This table gives calculated values of the band gap and electron affinity for 14 films with (110) faces that contain oxygen, obtained with PBEsol in GPAW.

| crystal | crystal structure | film | band gap (eV) | electron affinity (eV) |
|---|---|---|---|---|
| Cu4SeO(110) | P-43m | 13.2 Å | 0.37 | 4.77 |
| Si4SbN3O2(110) | – | 9 Å, Sb at the surface | 0.67 | 4.32 |
| MgZn2O3(110) | – | 9 Å, Mg at the surface | 0.84 | 3.49 |
| Cs2NiO2(110) | I4/mmm | 6.2 Å | 1.16 | 2.38 |
| SnO2(110) | I4_1/amd | 4.3 Å | 1.32 | 5.11 |
| BaSrO2(110) | P4/mmm | 5.4 Å | 1.74 | 1.14 |
| LaSO(110) | Cmce | 8.0 Å | 1.90 | 1.75 |
| Si4PN3O2(110) | – | 9 Å, P at the surface | 1.92 | 3.90 |
| Ge2N2O(110) | Cmc2_1 | 14.8 Å | 2.05 | 4.59 |
| CaV2O6(110) | C2/m | 10.3 Å | 2.56 | 4.82 |
| Na2ZnGeO4(110) | C222_1 | 10.9 Å | 2.68 | 2.82 |
| SiO2(110) | – | 11 Å, O at the surface | 3.79 | 4.39 |
| HfSiO4(110) | I4_1/amd | 4.7 Å | 3.98 | 3.89 |
| LuPO4(110) | I4_1/amd | 4.8 Å | 4.36 | 3.16 |

The band gap is largest for LuPO4(110) (4.36 eV) and smallest for Cu4SeO(110) (0.37 eV). Knowing the band gap of a crystal in this table does not allow a useful estimate of its electron affinity. With band gaps of 1.90 eV and 1.92 eV, LaSO(110) and Si4PN3O2(110) are almost equal in band gap. Their electron affinities, 1.75 eV and 3.90 eV, are not.